Calculated values of ionisation energy, surface energy, electron affinity and mean nearest-neighbour distance across films that contain zirconium

Using PBEsol as implemented in GPAW, we computed the ionisation energy, surface energy, electron affinity and mean nearest-neighbour distance of 11 films that contain zirconium. The table below summarizes these values.

| crystal | crystal structure | film | ionisation energy (eV) | surface energy (J/m²) | electron affinity (eV) | mean nearest-neighbour distance (Å) |
|---|---|---|---|---|---|---|
| SrZrBi2(11-20) | R-3m | 4.3 Å | 4.182 | 0.630 | 3.47 | 2.99 |
| ZrS2(100) | Pca2_1 | 12.8 Å | 4.158 | 1.070 | 3.07 | 2.46 |
| ZrO2(110) | I4_1/amd | 7.1 Å | 5.900 | 1.687 | 2.68 | 1.99 |
| ZrSiN2F2(010) | Fdd2 | 7.4 Å | 5.939 | 0.960 | 3.23 | 1.75 |
| ZrSiC2(10-10) | P6_3mc | 5.7 Å | 3.031 | 1.442 | 2.95 | 1.90 |
| ZrCdN2(10-10) | R-3m | 3.8 Å | 4.528 | 1.462 | 4.34 | 2.14 |
| ZrTiO4(100) | Pmma | 5.8 Å | 6.461 | 0.856 | 4.26 | 1.91 |
| ZrHfO4(001) | P2_1 | 10.5 Å | 3.808 | 2.606 | 1.47 | 2.02 |
| ZrPtGe(110) | half-Heusler | 10.8 Å | 4.041 | 2.125 | 3.92 | 2.59 |
| ZrHfS4(010) | P2_1/c | 6.3 Å | 6.752 | 0.488 | 4.58 | 2.42 |
| SrZrPI(11-20) | R3m | 8.1 Å | 2.440 | 0.699 | 2.30 | 2.71 |

The largest electron affinity in the table belongs to ZrHfS4(010) (4.58 eV), and the smallest belongs to ZrHfO4(001) (1.47 eV). There is a broad tendency for the electron affinity to be larger in crystals whose ionisation energy is higher. The trend does not hold for ZrO2(110) and ZrPtGe(110). Although the ionisation energy of ZrO2(110), 5.900 eV, is higher than that of ZrPtGe(110), 4.041 eV, its electron affinity is smaller, at 2.68 eV against 3.92 eV.